### The density and mean nearest-neighbour distance of crystals that contain cadmium

Using SevenNet, the density and mean nearest-neighbour distance of 17 crystals that contain cadmium were calculated with SevenNet-0. The results are set out in the table below. The mean atomic mass follows from the formula of each crystal and is not among the calculated results.

```
crystal       structure  density (g/cm³)  mean nearest-neighbour distance (Å)  mean atomic mass (u)
Mg4CdO5            Immm              4.6                                2.118                    29
ZnCdCu2F8          Cmme              5.3                                1.978                    38
CdSi2SnO6          C2/c              4.8                                1.768                    38
MgCdS2              R3m              3.4                                2.495                    50
Cd4SiSnO8          P2/m              7.0                                2.060                    52
AlCd3Ni3As         Pmm2              8.0                                2.586                    77
ZnCd2Se2S            Cm              5.0                                2.532                    80
ZnCdSe2             R3m              5.2                                2.536                    84
LaCdNiSi           Cmmm              6.7                                2.577                    85
CdSnSbP             R3m              5.2                                2.662                    96
Cd2TeS               Cm              5.1                                2.645                    96
SrCd          CsCl type              4.9                                3.536                   100
Zn3Cd3Te4Se2       P3m1              5.4                                2.657                   100
MgCd2Te3           P3m1              4.9                                2.839                   105
Cd5HgTe5S            Cm              5.7                                2.772                   119
CdTe          NiAs type              6.8                                3.087                   120
NdCdPd            P-62m              8.5                                2.945                   121
```

The mean nearest-neighbour distance ranges from 1.768 Å for CdSi2SnO6 to 3.536 Å for SrCd. As a rule, though not always, the crystals whose mean atomic mass is higher are also those whose mean nearest-neighbour distance is larger.

Not every pair fits, however. For Cd5HgTe5S and SrCd the mean atomic mass is 119 u and 100 u, and the mean nearest-neighbour distance is 2.772 Å and 3.536 Å, so the higher mean atomic mass here goes with the smaller mean nearest-neighbour distance. The comparison of ZnCdSe2 with AlCd3Ni3As provides a further case. For ZnCdSe2 the mean atomic mass is 84 u, which is higher than the 77 u found for AlCd3Ni3As, and yet the mean nearest-neighbour distance of ZnCdSe2, at 2.536 Å, is smaller than that of AlCd3Ni3As, at 2.586 Å.